## Table of outward shift of the neighbours and maximum shift of a host atom, point defects in crystals that contain oxygen

We calculated outward shift of the neighbours and maximum shift of a host atom for 10 point defects in crystals that contain oxygen. The runs used SevenNet-0 in SevenNet. Results are in the table.

\begin{tabular}{lrrrr}
\hline
crystal & crystal structure & defect & mean outward shift of neighbours (Å) & max. shift of a host atom (Å) \\
\hline
HfO2 & Pca2\_1 & O vacancy (3-fold site), cell of 23 atoms & 0.0 & 0.082 \\
GeSn3O8 & P2/m & Ge-on-Sn antisite (site 1 of 2), cell of 24 atoms & -0.1 & 0.129 \\
ZrHf3O8 & Pmm2 & O vacancy (site 6 of 6), cell of 23 atoms & -0.1 & 0.144 \\
SiGeO4 & Cmmm & Si vacancy, cell of 23 atoms & 0.1 & 0.200 \\
K2SnO3 & Pnma & O vacancy (next to 1 Sn), cell of 23 atoms & -0.2 & 0.251 \\
Cu2O & Cmme & Cu vacancy (site 1 of 2), +2.4\% biaxial strain in the (110) plane, cell of 23 atoms & -0.1 & 0.270 \\
KLiTa2O6 & R3 & Li-on-Ta antisite (site 1 of 2), cell of 30 atoms & 0.2 & 0.482 \\
Li2TaNbO6 & R3 & Ta vacancy, cell of 39 atoms & 0.3 & 0.617 \\
Y2SiGeO7 & Cm & Y vacancy, cell of 32 atoms & 0.4 & 0.760 \\
ZrO2 & Pca2\_1 & Zr vacancy, cell of 23 atoms & 0.3 & 0.917 \\
\hline
\end{tabular}

In most cases, a larger outward shift of the neighbours goes with a larger maximum shift of a host atom. Compare the O vacancy in HfO2 and the O vacancy in K2SnO3. Outward shift of the neighbours: 0.0 Å and -0.2 Å. Maximum shift of a host atom: 0.082 Å and 0.251 Å. So the O vacancy in HfO2 has the larger outward shift of the neighbours but the smaller maximum shift of a host atom.